For 9 crystals of space group Pmn2_1 that contain silicon, we calculated the lattice parameter a and lattice parameter b using WC as implemented in SIESTA 5.4.2, and the results are collected here.

| crystal | a (Å) | b (Å) |
|---|---|---|
| CoNiSi2 | 3.13 | 5.204 |
| NiPtSi2 | 3.49 | 5.371 |
| HfNiSi2 | 3.85 | 5.637 |
| PdPtSi2 | 3.55 | 5.588 |
| PdPtSiGe | 3.58 | 5.735 |
| Si3Sn | 4.05 | 8.122 |
| V2CoRuSi2 | 3.66 | 5.978 |
| CoPtSi2 | 3.43 | 5.278 |
| ScVSi2 | 3.60 | 6.700 |

Among these crystals, Si3Sn has the largest lattice parameter a (4.05 Å) and CoNiSi2 the smallest (3.13 Å). Crystals with a larger lattice parameter b tend to have a larger lattice parameter a as well. The trend does not hold for ScVSi2 and HfNiSi2. Although ScVSi2 has the larger lattice parameter b (6.700 Å versus 5.637 Å), its lattice parameter a of 3.60 Å is smaller than the 3.85 Å of HfNiSi2.